Density and volume per atom of crystals of space group P4_2/nmc

For 15 crystals of space group P4_2/nmc, we compute the density and volume per atom with PBE, using the unnamed code, and collect the results in the table below. We do not calculate the mean atomic mass. We take it from the formula of each crystal.

| crystal | mean atomic mass (u) | density (g/cm³) | volume per atom (Å³) |
|---|---|---|---|
| CO2 | 14.67 | 2.67 | 9.14 |
| TiO2 | 26.62 | 4.34 | 10.19 |
| NaP2 | 28.31 | 2.42 | 19.41 |
| Al2Cu | 39.17 | 4.04 | 16.12 |
| ZrN2 | 39.75 | 5.83 | 11.32 |
| ZrO2 | 41.07 | 5.91 | 11.55 |
| SnO2 | 50.24 | 7.01 | 11.90 |
| Ge2N | 53.09 | 5.52 | 15.96 |
| HfB2 | 66.70 | 9.47 | 11.70 |
| Zr2F | 67.15 | 5.92 | 18.85 |
| TlH2 | 68.80 | 7.69 | 14.86 |
| SiSb2 | 90.54 | 5.37 | 28.02 |
| BiBr2 | 122.93 | 5.11 | 39.94 |
| Pb2H | 138.47 | 9.70 | 23.70 |
| Bi2Te | 181.85 | 8.07 | 37.41 |

At 39.94 Å³, the volume per atom of BiBr2 is the largest volume per atom in the table. The smallest volume per atom belongs to CO2, with 9.14 Å³. Crystals with a higher mean atomic mass tend to have a larger volume per atom as well. HfB2 does not follow this trend. Its mean atomic mass is higher than that of NaP2 (66.70 u against 28.31 u), but its volume per atom is smaller (11.70 Å³ against 19.41 Å³). Taking the 4 crystals that contain oxygen as one group, we obtain a mean volume per atom of 10.70 Å³. The other crystals give 21.57 Å³.